# Calculated mean nearest-neighbour distance, Young's modulus and Debye temperature for crystals that contain palladium

I ran HSE06 calculations in the unnamed plane-wave code for 12 crystals that contain palladium, and the table gives their mean nearest-neighbour distance, Young's modulus and Debye temperature. The mean atomic mass column is derived from the formulas, not from the calculations.

```
crystal     structure  mean atomic mass (u)  mean nearest-neighbour distance (Å)  Young's modulus (GPa)  elastic Debye temperature (K)
La2CuPd        P4/mmm                111.95                                 3.19                   47.4                         174.98
SrPdGe3          I4mm                 82.39                                 2.67                   74.3                         249.06
InAuPd2        P4/mmm                131.16                                 2.84                  149.1                         270.57
TaPd             R-3m                143.69                                 2.83                  149.6                         255.30
AlPd        CsCl type                 66.70                                 2.64                  158.0                         379.50
NiPd2Sn        P4/mmm                 97.56                                 2.76                  176.5                         335.53
GaPd5P         P4/mmm                 90.40                                 2.50                  185.4                         356.29
PdPtSi2        Pmn2_1                 89.42                                 2.42                  207.4                         380.79
Sr2ZrPdO6       Fm-3m                 46.89                                 2.14                  252.5                         574.01
BaSrZrPdO6      F-43m                 51.86                                 2.16                  255.2                         552.36
VPdPt            Pmmm                117.48                                 2.67                  260.7                         368.14
Ta3Pd           Pm-3n                162.32                                 2.66                  261.3                         325.92
```

Of the crystals in the table, Ta3Pd has the highest Young's modulus, at 261.3 GPa, and La2CuPd has the lowest Young's modulus, at 47.4 GPa. The Young's modulus and the Debye temperature tend to move together in this set: crystals with a higher Young's modulus usually have a higher Debye temperature. Against this trend, Ta3Pd has a Debye temperature of 325.92 K, which is lower than the 379.50 K of AlPd, although its Young's modulus of 261.3 GPa is higher than the 158.0 GPa of AlPd.